### Crystals of the CsCl type: density, elastic constant C11 and elastic constant C12

The values below are calculated, not measured. They give the density, elastic constant C11 and elastic constant C12 of 7 crystals of the CsCl type, from SevenNet-l3i5 runs in SevenNet.

\begin{tabular}{lrrr}
\hline
crystal & density (g/cm³) & C11 (GPa) & C12 (GPa) \\
\hline
SrTl & 6.964 & 33 & 22.10 \\
SrCd & 4.893 & 39 & 14.35 \\
YIn & 6.303 & 59 & 56.65 \\
ScAl & 3.093 & 68 & 77.65 \\
NiGe & 8.460 & 142 & 147.80 \\
AlRh & 7.943 & 224 & 187.21 \\
ScRu & 7.301 & 226 & 99.60 \\
\hline
\end{tabular}

The density ranges from 3.093 g/cm³ for ScAl to 8.460 g/cm³ for NiGe. The elastic constant C12 and the density tend to rise together. A higher elastic constant C12 usually comes with a higher density. Among the departures from this tendency is ScAl. Its elastic constant C12 of 77.65 GPa exceeds the 22.10 GPa of SrTl, whereas its density (3.093 g/cm³) is lower than the 6.964 g/cm³ found for SrTl.